The table below lists the band gaps of 9 crystals that contain strontium, as calculated with r2SCAN0 in VASP. The crystal structures had been relaxed with PBEsol before these calculations were made. It should be kept in mind that the mean atomic mass depends only on the formula and is not a computed result.

| crystal | mean atomic mass (u) | band gap (eV) |
|---|---|---|
| SrMg2As2 (P-3m1) | 57.21 | 2.92 |
| BaSrTe2 (P4/mmm) | 120.04 | 3.24 |
| SrTe (rock salt) | 107.61 | 3.34 |
| BaSrTi2O6 (P4mm) | 41.67 | 4.33 |
| SrTiO3 (I4/mcm) | 36.70 | 4.52 |
| SrZr2SnO6 (P4/mmm) | 48.48 | 5.10 |
| BaSrZr2O6 (R3m) | 50.34 | 6.03 |
| SrZrO3 (cubic perovskite) | 45.37 | 6.07 |
| Sr2CaF6 (Immm) | 36.59 | 10.27 |

The band gap ranges from 2.92 eV for SrMg2As2 to 10.27 eV for Sr2CaF6. If the crystals are compared pairwise, the one with the higher mean atomic mass mostly has the smaller band gap. The trend does not hold for BaSrZr2O6 and BaSrTi2O6: although BaSrZr2O6 has the higher mean atomic mass of the two (50.34 u against 41.67 u), its band gap of 6.03 eV is larger than the 4.33 eV of BaSrTi2O6. Although the mean atomic mass is almost equal for SrTiO3 (36.70 u) and Sr2CaF6 (36.59 u), a clear difference in band gap is found, 4.52 eV compared with 10.27 eV.